Densities for a set of crystals of space group R-3m

Listed below are the calculated densities of 10 crystals of space group R-3m. The calculations were done with PBEsol in VASP 6.6.1. The column with the mean atomic mass contains no calculated values. These follow from the formula of each crystal.

```
crystal     density (g/cm³)  mean atomic mass (u)
Dy                    9.011                162.50
Al2PtIr              13.175                110.32
AgSn2As2              7.202                 99.03
Ge2TeS                5.699                 76.23
TaMoC2               11.814                 75.23
TiWSi2                7.642                 71.97
Mn2GaInNi4            8.825                 66.15
V2CN                  6.147                 31.98
Ti2NbB6               5.419                 28.17
AlSi2                 2.667                 27.72
```

Of all entries, Al2PtIr shows the highest density, at 13.175 g/cm³, while AlSi2 shows the lowest density, at 2.667 g/cm³. Looking down the table, one sees that the density mostly follows the mean atomic mass: crystals with a higher mean atomic mass usually have a higher density.

Ge2TeS is an exception to this trend: its mean atomic mass is higher than that of Mn2GaInNi4 (76.23 u against 66.15 u), yet its density is lower (5.699 g/cm³ against 8.825 g/cm³). The volume per atom is 22.21 Å³ for Ge2TeS and 12.45 Å³ for Mn2GaInNi4. Since density is mean atomic mass over volume per atom, this larger volume makes Ge2TeS the less dense crystal even though its atoms are heavier on average. The comparison of AgSn2As2 with TaMoC2 gives a further counterexample. The mean atomic mass is higher for AgSn2As2 (99.03 u) than for TaMoC2 (75.23 u), while the density is lower for AgSn2As2 (7.202 g/cm³) than for TaMoC2 (11.814 g/cm³). The lower density of AgSn2As2 comes from the room its atoms take up: the volume per atom is 22.83 Å³, while that of TaMoC2 is 10.57 Å³. As density is mean atomic mass over volume per atom, this outweighs the heavier atoms of AgSn2As2. Ge2TeS and TaMoC2 have nearly the same mean atomic mass (76.23 u and 75.23 u), but their density differs clearly: 5.699 g/cm³ for Ge2TeS and 11.814 g/cm³ for TaMoC2.